Listed are 8 crystals that contain zinc with their band gap and density, all calculated with revTPSS as implemented in VASP 6.6.1.

| crystal | structure | band gap (eV) | density (g/cm³) |
|---|---|---|---|
| CaZn2P2 | P-3m1 | 0.81 | 4.13 |
| SrZn2P2 | P-3m1 | 0.78 | 4.59 |
| CaZn2As2 | P-3m1 | 0.61 | 5.20 |
| CaZn2N2 | P-3m1 | 0.65 | 5.39 |
| SrZn2As2 | P-3m1 | 0.46 | 5.53 |
| SrZn2N2 | P-3m1 | 0.45 | 6.08 |
| ZnPbTeSe | P3m1 | 0.62 | 6.22 |
| Zn3BiP | Pmm2 | 0.00 | 6.82 |

The densities span 4.13 g/cm³ (CaZn2P2) to 6.82 g/cm³ (Zn3BiP). A higher density generally goes with a smaller band gap across these crystals.

Compare ZnPbTeSe with SrZn2As2: the density is 6.22 g/cm³ against 5.53 g/cm³, while the band gap is 0.62 eV against 0.46 eV, so the band gap of ZnPbTeSe is larger despite its higher density. For the 3 crystals that contain calcium, the mean density comes to 4.91 g/cm³, while the other crystals give 5.85 g/cm³.